We calculate the mean nearest-neighbour distance and formation energy of 9 crystals that contain indium with LDA in SIESTA, and the table below gives the results. The mean atomic mass does not come from the calculations: it follows from the formula.

```
crystal             mean atomic mass (u)  mean nearest-neighbour distance (Å)  formation energy (eV/atom)
Ga2In2As3P (Pm)                    78.10                                 2.45                       -0.27
Cr2In (I4/mmm)                     72.94                                 2.49                        0.28
AlIn3As4 (Pm)                      83.89                                 2.54                       -0.28
GaIn2Sb2As (P3m1)                 102.97                                 2.63                       -0.12
AlIn2Sb2As (I-4m2)                 95.84                                 2.65                       -0.15
InBiSe3 (R3m)                     112.14                                 2.79                       -0.48
In3Ag3Sn2 (Pm)                    113.19                                 2.79                        0.03
Mg2GaIn2Hg (Pm)                    91.43                                 2.88                       -0.15
InSbTe2Se (R3m)                   114.15                                 2.92                       -0.27
```

In most cases, a higher mean atomic mass goes with a larger mean nearest-neighbour distance. GaIn2Sb2As and Mg2GaIn2Hg go against this tendency: GaIn2Sb2As has the higher mean atomic mass (102.97 u against 91.43 u), yet its mean nearest-neighbour distance is smaller, 2.63 Å against 2.88 Å. Of all entries, InSbTe2Se shows the largest mean nearest-neighbour distance (2.92 Å) and Ga2In2As3P the smallest mean nearest-neighbour distance (2.45 Å).